For 7 crystals that contain sodium, the table gives the elastic constant C11, maximum zone-centre phonon frequency without LO shift, elastic constant C12 and shear modulus. The calculations used PET-MAD-S 1.6 as implemented in UPET 0.3.1.

```
crystal,C11 (GPa),"max. phonon at Γ, no LO shift (cm⁻¹)",C12 (GPa),shear modulus (GPa)
Na2V3TeS6 (P-62m),151.78,464.45,44.3,30.6
NaAgBr2 (P4/mmm),51.23,175.89,31.9,13.4
NaSn3 (Cu3Au type),58.27,180.53,31.0,16.4
NaLuSeS (I4_1md),144.43,265.12,22.5,39.2
NaAlTe2 (I-42d),48.52,329.73,21.2,8.0
Na4LiBr5 (I4/mmm),40.00,242.07,17.3,14.2
Na3VSe4 (I-43m),47.82,356.65,15.7,6.7
```

At 464.45 cm⁻¹, the maximum zone-centre phonon frequency without LO shift of Na2V3TeS6 is the highest in the set. The maximum zone-centre phonon frequency without LO shift of NaAgBr2 is the lowest, at 175.89 cm⁻¹. No clear relation between the maximum zone-centre phonon frequency without LO shift and the elastic constant C11 is apparent in these data.